Poisson's ratio and effective hole mass in crystals that contain sulfur

The table lists Poisson's ratio and effective hole mass for 8 crystals that contain sulfur. All values were calculated with LDA in SIESTA.

| crystal | structure | Poisson's ratio | hole mass (mₑ) |
|---|---|---|---|
| WMo3S8 | Imm2 | 0.201 | 0.7 |
| AlGaS3 | R-3 | 0.321 | 0.6 |
| AlGaS3 | R32 | 0.305 | 0.6 |
| SnSeS | P3m1 | 0.269 | 0.5 |
| Be5SeS4 | I-4m2 | 0.224 | 0.4 |
| NaCuS | P4/nmm | 0.277 | 0.4 |
| GaCuSeS | Cc | 0.328 | 0.3 |
| GaInS2 | R3m | 0.258 | 0.3 |

GaCuSeS has the highest Poisson's ratio in the table, 0.328. WMo3S8 has the lowest, 0.201. No clear link between effective hole mass and Poisson's ratio appears here. Split the table into the 4 crystals that contain gallium and the rest. The mean Poisson's ratio is 0.303 in the first group and 0.243 in the second.